This table holds calculated mean nearest-neighbour distance and formation energy for 15 crystals of three elements. The calculations used PBEsol and were run in VASP 6.6.1.

| crystal | mean nearest-neighbour distance (Å) | formation energy (eV/atom) |
|---|---|---|
| InAu2N (P4/mmm) | 2.2010 | 0.732 |
| GePb6C (Pm) | 2.5634 | 0.442 |
| SiSn3Pb6 (R3m) | 2.8434 | 0.287 |
| InB5As6 (Cm) | 2.1116 | 0.128 |
| TaMoC2 (P4/mmm) | 2.1954 | -0.288 |
| Co4Se5S3 (R3) | 2.2974 | -0.412 |
| CoNi4Si10 (R-3m) | 2.3049 | -0.496 |
| CoNi4Si10 (C2/m) | 2.3076 | -0.499 |
| ZrPb2O (Cmmm) | 2.5997 | -0.511 |
| LaGaRu (P4/nmm) | 2.6863 | -0.513 |
| Ta3VS10 (Cm) | 2.2637 | -0.525 |
| CoNiSi2 (Pmc2_1) | 2.2564 | -0.627 |
| MoS2O9 (Cmmm) | 1.6830 | -0.809 |
| AlGaRh2 (R-3m) | 2.5670 | -0.897 |
| ZnCd5O6 (P-3m1) | 2.3052 | -1.108 |

The formation energy does not follow the mean nearest-neighbour distance in any clear way here. For the crystals that contain oxygen, 3 in all, the mean formation energy comes to -0.809 eV/atom, against -0.222 eV/atom for the remaining ones. At the top of the formation energy range is InAu2N with 0.732 eV/atom, and at the bottom is ZnCd5O6 with -1.108 eV/atom.